# Effective electron mass and density across a set of crystals of four elements

For 18 crystals of four elements, the effective electron mass and density were calculated with PBEsol+D3(BJ) using SIESTA, and the results are collected in the following table. The mean atomic mass listed in the table is obtained from the formula, not from the calculations.

\begin{tabular}{lrrrr}
\hline
crystal & structure & electron mass (mₑ) & mean atomic mass (u) & density (g/cm³) \\
\hline
AlGa6Sb2As5 & Cm & 0.033 & 76 & 5.239 \\
ZnCdAsI & P3m1 & 0.085 & 95 & 5.682 \\
Cd4TeSeS2 & Cm & 0.086 & 90 & 5.480 \\
Zn3Cd3Te5S & P3m1 & 0.099 & 100 & 5.759 \\
Al4GaSb2As3 & I-4m2 & 0.158 & 65 & 4.305 \\
Al3GaIn2N6 & Cm & 0.194 & 39 & 5.315 \\
Rb2Tl2BrCl5 & I4mm & 0.234 & 84 & 4.152 \\
Al4SbAs2P & Amm2 & 0.252 & 51 & 3.631 \\
AlBSbP & P3m1 & 0.258 & 48 & 4.152 \\
K5AuAsP & P6\_3mc & 0.263 & 62 & 3.407 \\
Cd3Br2Cl2F2 & Fmmm & 0.287 & 67 & 4.071 \\
Zn2Al3InO8 & Cm & 0.293 & 32 & 5.185 \\
LuAlGa2O6 & Cm & 0.306 & 44 & 6.425 \\
Cd3BrCl3F2 & Fmm2 & 0.311 & 62 & 3.902 \\
MgCdH4O4 & C2/m & 0.346 & 20 & 4.053 \\
NaCdHBr2 & Pmmm & 0.351 & 59 & 4.660 \\
MgCdS2O8 & Amm2 & 0.444 & 27 & 3.989 \\
NaZnHBr2 & Pmmm & 0.628 & 50 & 4.404 \\
\hline
\end{tabular}

The effective electron mass and the mean atomic mass broadly move in opposite directions. Where the effective electron mass is larger, the mean atomic mass is usually lower. The trend does not hold for every pair. For Cd3BrCl3F2 the effective electron mass is 0.311 mₑ, larger than the 0.194 mₑ of Al3GaIn2N6, but the mean atomic mass of Cd3BrCl3F2 is 62 u, which is higher than the 39 u found for Al3GaIn2N6. Of the crystals listed, NaZnHBr2 has the largest effective electron mass (0.628 mₑ), while the smallest effective electron mass belongs to AlGa6Sb2As5 (0.033 mₑ).